Below are the maximum atomic spin moment and density of states near the Fermi level of 16 films with (111) faces, as calculated using LDA in FLEUR MaX-R8.1. Structural relaxation was carried out separately, with PBEsol, prior to these calculations.

| crystal | crystal structure | film | max. spin moment of an atom (μB) | DOS within 0.2 eV of the Fermi level (states/eV per atom) |
|---|---|---|---|---|
| Ni2Au(111) | – | 7 Å, Ni at the surface | 0.65 | 2.23 |
| Fe(111) | fcc | 11.8 Å | 0.00 | 1.95 |
| Ni(111) | fcc | 12.0 Å | 0.67 | 1.82 |
| Ni2Au3(111) | – | 12 Å, Ni at the surface | 0.58 | 1.63 |
| MnNi3(111) | Cu3Au type | 8.1 Å | 3.24 | 1.53 |
| Fe3Ni(111) | Cu3Au type | 6.0 Å | 2.45 | 1.50 |
| Fe9Pt5Ru6(111) | – | 11 Å, Ru at the surface | 2.19 | 1.47 |
| FeAg(111) | – | 9 Å, Fe at the surface | 2.98 | 1.47 |
| TiCo3(111) | – | 8 Å, Co at the surface | 1.05 | 1.43 |
| Fe3Pt(111) | Cu3Au type | 4.2 Å | 2.70 | 1.41 |
| Co(111) | fcc | 10.0 Å | 1.68 | 1.19 |
| FeNi3(111) | Cu3Au type | 4.0 Å | 2.75 | 1.18 |
| Ni3Mo2Si4(111) | – | 9 Å, Mo at the surface | 0.91 | 1.10 |
| Ni3W2Si4(111) | – | 9 Å, W at the surface | 0.00 | 1.01 |
| MnPt3(111) | Cu3Au type | 20.1 Å | 3.77 | 0.96 |
| VCo2Si3(111) | – | 12 Å, V at the surface | 0.00 | 0.45 |

The density of states near the Fermi level shows no clear dependence on the maximum atomic spin moment in these results. Averaged over the 3 crystals that contain silicon, the density of states near the Fermi level is 0.85 states/eV per atom. For the others the mean is 1.52 states/eV per atom.